## Crystals that contain terbium: formation energy and volume per atom

We calculate the formation energy and volume per atom of 7 crystals that contain terbium with PBE, using VASP 6.6.1, and collect the results in the table below. Unlike the other values, the mean atomic mass follows directly from the formula.

| crystal | structure | formation energy (eV/atom) | volume per atom (Å³) | mean atomic mass (u) |
|---|---|---|---|---|
| Li2TbMn6Cu3 | Ama2 | 0.189 | 15.16 | 57.76 |
| CaTb2Mg2Mn13 | R-3m | 0.183 | 15.58 | 62.26 |
| TbMn8Ge3 | C2/c | −0.137 | 13.81 | 68.03 |
| TbNi2Sb2 | P4/nmm | −0.575 | 19.50 | 103.97 |
| Tb3Ni2Bi2Sb | P6_3/mmc | −0.692 | 24.42 | 141.74 |
| Tb2Ni2Sn | P4/mbm | −0.590 | 20.05 | 110.79 |
| NdTb2Mn11B4 | P6/mmm | −0.173 | 13.20 | 61.65 |

Of all crystals in the table, Tb3Ni2Bi2Sb has the largest volume per atom (24.42 Å³) and NdTb2Mn11B4 the smallest (13.20 Å³). The table shows a tendency for mean atomic mass and volume per atom to rise together. Compare TbMn8Ge3 with Li2TbMn6Cu3: TbMn8Ge3 has the higher mean atomic mass, 68.03 u against 57.76 u, while its volume per atom of 13.81 Å³ is smaller than the 15.16 Å³ of Li2TbMn6Cu3. A mean volume per atom of 21.32 Å³ holds for the 3 crystals that contain nickel, against 14.44 Å³ for the remaining ones.